**Calculated density of states near the Fermi level and net spin moment per atom for sheets that contain vanadium**

For 14 sheets that contain vanadium, the density of states near the Fermi level and net spin moment per atom were computed at the LDA level in GPAW and are listed here. Before these calculations, all structures had already been relaxed with PBE+D3(BJ).

| crystal | form | DOS within 0.2 eV of the Fermi level (states/eV per atom) | net moment per atom (μB) |
|---|---|---|---|
| VCl3 | 2 layers | 1.00 | 0.50 |
| HfVTe4 | 2 layers | 0.59 | 0.20 |
| ZrVTe2Se2 | 2 layers | 0.61 | 0.18 |
| TiVTe2Se2 | single layer | 0.66 | 0.18 |
| VAsBr | turned 180°, As over V | 0.97 | 0.16 |
| VPtSe3S | 2 layers | 0.50 | 0.14 |
| HfVS4 | 4 layers | 0.59 | 0.12 |
| VSnS4 | single layer | 0.48 | 0.11 |
| TaVSnS6 | 2 layers | 0.48 | 0.09 |
| NbVSnS6 | single layer | 0.54 | 0.06 |
| VS2 | parallel, S over a hollow | 0.94 | 0.05 |
| VSnSe4 | single layer | 0.45 | 0.01 |
| VTe2 | 2 layers | 0.85 | 0.00 |
| VSe2 | 4 layers | 0.77 | 0.00 |

In this table, the density of states near the Fermi level and the net spin moment per atom showed no clear relation to each other.